The table below lists the density, density of states near the Fermi level and mean nearest-neighbour distance of 6 crystals of three elements. All values were calculated with LDA in SIESTA.

| crystal | structure | density (g/cm³) | DOS within 0.2 eV of the Fermi level (states/eV per atom) | mean nearest-neighbour distance (Å) |
|---|---|---|---|---|
| AgAu3Sb | P2/m | 13.7 | 0.339 | 2.750 |
| TiNb3Ru4 | Cmmm | 10.2 | 0.963 | 2.638 |
| Zr2InC | P6_3/mmc | 7.3 | 0.287 | 2.486 |
| TaMoS4 | Cm | 6.5 | 0.447 | 2.406 |
| Na3InO2 | Pmmm | 3.7 | 0.217 | 2.234 |
| YRh3B | Pm-3m | 9.7 | 0.676 | 2.233 |

When the crystals were compared, those with a higher density mostly also had a larger mean nearest-neighbour distance. An exception to this was YRh3B: its density (9.7 g/cm³) was higher than that of TaMoS4 (6.5 g/cm³), but its mean nearest-neighbour distance (2.233 Å) was smaller than that of TaMoS4 (2.406 Å).